The following table gives the change in volume per atom and distance to the site's neighbours of 12 point defects in crystals that contain strontium. The values are results of PET-OMAD-S calculations carried out in UPET 0.3.1.

| crystal | crystal structure | defect | change in volume (%) | mean distance to neighbours (Å) |
|---|---|---|---|---|
| Ba2SrZr3O9 | P-3m1 | La-doped, cell of 30 atoms | -0.174 | 2.95 |
| SrAl2Si2 | P-3m1 | Sn-doped, cell of 30 atoms | 1.276 | 2.64 |
| SrCd2As2 | P-3m1 | In-doped, cell of 30 atoms | 0.519 | 2.70 |
| SrTiO3 | Amm2 | 25% Nb | 2.579 | 1.97 |
| SrCuAs | P6_3/mmc | 12.5% Sn | 2.602 | 2.54 |
| SrRuO3 | Cmcm | 5.56% N | 0.483 | 1.86 |
| SrYCoO4 | I4mm | Ca-doped, cell of 35 atoms | -0.924 | 2.55 |
| Sr | bcc | 12.5% Cs | 6.090 | 4.13 |
| SrCaCu2Sb2 | P-3m1 | Pb-doped, cell of 24 atoms | 4.895 | 2.90 |
| SrIn2 | P6_3/mmc | Ca-doped, cell of 24 atoms | -1.091 | 3.55 |
| Sr2TiRuO6 | P4/mmm | Sc-doped, cell of 40 atoms | -1.085 | 2.63 |
| SrCl2 | fluorite | Ca-doped, cell of 48 atoms | -0.772 | 2.91 |

Of the crystals in the table, Sr with 12.5% Cs has the largest change in volume per atom, at 6.090 %, and Ca-doped SrIn2 the smallest, at -1.091 %. The distance to the site's neighbours and the change in volume per atom show no evident connection here. Similar values of distance to the site's neighbours need not imply similar values of change in volume per atom: SrCuAs with 12.5% Sn and Ca-doped SrYCoO4 have 2.54 Å and 2.55 Å, but 2.602 % and -0.924 %.